For 11 films that contain calcium, the electron affinity, ionisation energy, surface energy and minimum direct gap were calculated with PBEsol, using VASP. The results are given in the table below.

| crystal | crystal structure | film | electron affinity (eV) | ionisation energy (eV) | surface energy (J/m²) | minimum direct gap (eV) |
|---|---|---|---|---|---|---|
| CaScTlN2(11-20) | R3m | 6.8 Å | 2.37 | 3.742 | 1.4 | 1.389 |
| Ca2VN3(001) | C2/c | 11.5 Å | 2.94 | 4.520 | 1.1 | 1.590 |
| Ca2NCl(11-20) | R-3m | 5.4 Å | 2.13 | 2.791 | 1.1 | 0.760 |
| SrCaOsH6(110) | F-43m | 5.2 Å | 1.69 | 3.902 | 0.7 | 2.214 |
| Ca3CdO4(110) | P4/mmm | 11.9 Å | 2.31 | 4.188 | 0.7 | 2.181 |
| BaCa2As2(100) | Cmc2_1 | 9.3 Å | 2.64 | 3.095 | 0.7 | 0.451 |
| CaYAsS(110) | P4/mmm | 5.7 Å | 3.48 | 4.154 | 0.6 | 0.673 |
| CaMoO4(101) | I4_1/a | 9.5 Å | 2.51 | 6.179 | 0.6 | 3.676 |
| CaCdF4(11-20) | R-3m | 7.6 Å | 3.01 | 7.005 | 0.6 | 4.195 |
| Ca4SiGe(101) | P4/mmm | 8.2 Å | 2.10 | 2.860 | 0.5 | 0.810 |
| CaS(001) | rock salt | 14.1 Å | 2.59 | 4.851 | 0.5 | 2.258 |

The minimum direct gap ranges from 0.451 eV for BaCa2As2(100) to 4.195 eV for CaCdF4(11-20). The minimum direct gap and the ionisation energy mostly move in the same direction. A crystal with a larger minimum direct gap usually also has a higher ionisation energy.

Compare CaScTlN2(11-20) and CaYAsS(110): the minimum direct gap is larger for CaScTlN2(11-20) (1.389 eV as opposed to 0.673 eV), yet the ionisation energy of CaScTlN2(11-20) is lower, at 3.742 eV against 4.154 eV. Ca2NCl(11-20) and BaCa2As2(100) likewise go against the tendency. With a minimum direct gap of 0.760 eV, Ca2NCl(11-20) is above BaCa2As2(100) at 0.451 eV. Even so, the ionisation energy of Ca2NCl(11-20) is lower: 2.791 eV against 3.095 eV.